Crystals that contain selenium and their calculated density, mean nearest-neighbour distance and heat capacity at 300 K

For 17 crystals that contain selenium, the density, mean nearest-neighbour distance and heat capacity at 300 K were calculated with PBEsol, using Quantum ESPRESSO, and are collected in the table that follows. Unlike the other columns, the mean atomic mass is not calculated but obtained from the formula of each crystal.

\begin{tabular}{lrrrrr}
\hline
crystal & structure & density (g/cm³) & mean nearest-neighbour distance (Å) & isobaric heat capacity at 300 K (J/(K·mol of atoms)) & mean atomic mass (u) \\
\hline
SiSe2 & P4\_12\_12 & 4.102 & 2.275 & 22.60 & 62 \\
SiSe2 & I-42d & 4.053 & 2.292 & 22.34 & 62 \\
ZnAl2Se4 & I-4 & 4.390 & 2.413 & 22.91 & 62 \\
LiGaSe2 & I-42d & 4.232 & 2.440 & 22.93 & 59 \\
ZnCdSe2 & P3m1 & 5.531 & 2.492 & 23.97 & 84 \\
Mg2TeSe & Cm & 3.582 & 2.632 & 23.31 & 64 \\
HfSe2 & P2\_1/c & 8.305 & 2.654 & 24.02 & 112 \\
CsAu3Se2 & P-3m1 & 8.296 & 2.655 & 24.98 & 147 \\
Mg5Se4S & Immm & 3.966 & 2.673 & 23.94 & 47 \\
NaNbSe2 & P6\_3/mmc & 5.696 & 2.683 & 23.59 & 68 \\
Cd2TeSe & Cm & 5.741 & 2.688 & 24.25 & 108 \\
ZrSe & WC type & 7.281 & 2.718 & 23.59 & 85 \\
K2Li2SeS & Imma & 2.524 & 2.757 & 23.59 & 34 \\
Ca4Se3S & Pm-3m & 3.639 & 2.904 & 24.09 & 54 \\
LaYSe2 & P4/mmm & 6.333 & 2.934 & 24.96 & 96 \\
SnSe & rock salt & 6.256 & 2.971 & 25.53 & 99 \\
K4SeS & P4/mmm & 2.151 & 3.205 & 25.01 & 45 \\
\hline
\end{tabular}

A larger mean nearest-neighbour distance is generally accompanied by a higher heat capacity at 300 K in this table. One exception is K2Li2SeS. Its mean nearest-neighbour distance of 2.757 Å exceeds the 2.655 Å of CsAu3Se2, while its heat capacity at 300 K, at 23.59 J/(K·mol of atoms), is lower than that of CsAu3Se2, at 24.98 J/(K·mol of atoms). Of the crystals in the table, SnSe has the highest heat capacity at 300 K, at 25.53 J/(K·mol of atoms), and SiSe2 (I-42d) the lowest, at 22.34 J/(K·mol of atoms).